# Crystals of space group P4/mmm: mean nearest-neighbour distance and elastic constant C13

We consider 8 crystals of space group P4/mmm. Their mean nearest-neighbour distance and elastic constant C13 were calculated with the unnamed code at the PBEsol level and are listed below.

| crystal | mean nearest-neighbour distance (Å) | C13 (GPa) |
|---|---|---|
| LiLaIn6 | 3.154 | 39.63 |
| Ta2VMo3 | 2.711 | 163.25 |
| Ta2Al5Ru | 2.707 | 100.14 |
| NbAlMo2 | 2.703 | 147.25 |
| Al2CoAg | 2.540 | 115.95 |
| Al5Co4Ru | 2.465 | 130.56 |
| Be2PtRu | 2.398 | 146.48 |
| ZrHf2NbN4 | 2.219 | 113.13 |

The elastic constant C13 is highest for Ta2VMo3, at 163.25 GPa, and lowest for LiLaIn6, at 39.63 GPa. Sorting the crystals by mean nearest-neighbour distance gives no recognizable order in the elastic constant C13. The mean nearest-neighbour distance of Ta2VMo3, 2.711 Å, lies close to that of Ta2Al5Ru, 2.707 Å. The elastic constant C13, however, is 163.25 GPa for Ta2VMo3 and 100.14 GPa for Ta2Al5Ru.